For 15 crystals with the cubic perovskite structure, the table gives the volumes per atom. The values come from calculations with PET-OMAD-S, carried out in UPET 0.3.1. No calculation enters the mean atomic mass. It is derived from the formula of each crystal.

```
crystal	mean atomic mass (u)	volume per atom (Å³)
NaMgF3	20.86	11.96
LiZnF3	25.86	12.48
KNbH3	27.01	12.21
CaMoO3	36.80	12.00
KCdF3	41.70	16.93
RbCdF3	50.97	17.24
CaWO3	54.38	12.19
RbTaO3	62.88	13.02
TaAgO3	67.36	12.34
RbBiO3	68.49	15.37
CsCaBr3	82.54	35.84
HfPbO3	86.74	13.88
KGeI3	98.49	38.93
RbPbBr3	106.48	40.29
CsPbBr3	115.96	40.51
```

At 40.51 Å³, the volume per atom of CsPbBr3 is the largest in the table. At the other end stands NaMgF3, with 11.96 Å³. As a rule, a larger volume per atom goes with a higher mean atomic mass, though the rule need not hold for every pair.

Compare KCdF3 with TaAgO3. The volume per atom is 16.93 Å³ for KCdF3 and 12.34 Å³ for TaAgO3. The mean atomic mass, however, is 41.70 u for KCdF3 and 67.36 u for TaAgO3, so it is lower for KCdF3. Of the crystals in the table, 3 contain bromine. Their volume per atom averages 38.88 Å³, against 15.71 Å³ for the others.